Listed below are 15 crystals of space group P-4m2 together with their elastic constant C13, maximum zone-centre phonon frequency without LO shift and Debye temperature. The values come from PBE calculations performed in GPAW 26.7.0.

| crystal | C13 (GPa) | max. phonon at Γ, no LO shift (cm⁻¹) | elastic Debye temperature (K) |
|---|---|---|---|
| AlInP2 | 54 | 400.8 | 377.30 |
| Al4AsP3 | 58 | 451.2 | 489.08 |
| HgCdSe2 | 39 | 164.6 | 159.97 |
| Ga2SbAs | 37 | 228.0 | 276.40 |
| YGaN2 | 114 | 592.1 | 355.72 |
| MgSnN2 | 95 | 574.7 | 481.73 |
| Si7Ge | 54 | 492.9 | 568.45 |
| GaAlSb2 | 34 | 316.2 | 265.08 |
| HfSiC2 | 123 | 735.4 | 347.46 |
| Al2SbP | 46 | 373.1 | 368.42 |
| SiGe3 | 42 | 384.9 | 390.80 |
| CdHgS2 | 46 | 263.8 | 188.33 |
| Al4BiSb3 | 33 | 320.7 | 258.12 |
| Si3Sn | 47 | 443.0 | 417.69 |
| GaAlAs2 | 47 | 358.3 | 349.50 |

The elastic constant C13 is highest for HfSiC2 and lowest for Al4BiSb3, with values of 123 GPa and 33 GPa respectively. A higher elastic constant C13 usually goes with a higher maximum zone-centre phonon frequency without LO shift in this table. One departure concerns HgCdSe2 and Al4BiSb3. The elastic constant C13 is 39 GPa for HgCdSe2 and 33 GPa for Al4BiSb3, while the maximum zone-centre phonon frequency without LO shift is 164.6 cm⁻¹ and 320.7 cm⁻¹ respectively, so the maximum zone-centre phonon frequency without LO shift of HgCdSe2 is lower despite the higher elastic constant C13. Splitting the table by whether the crystals contain antimony gives mean elastic constants C13 of 38 GPa for those 4 and 65 GPa for the rest.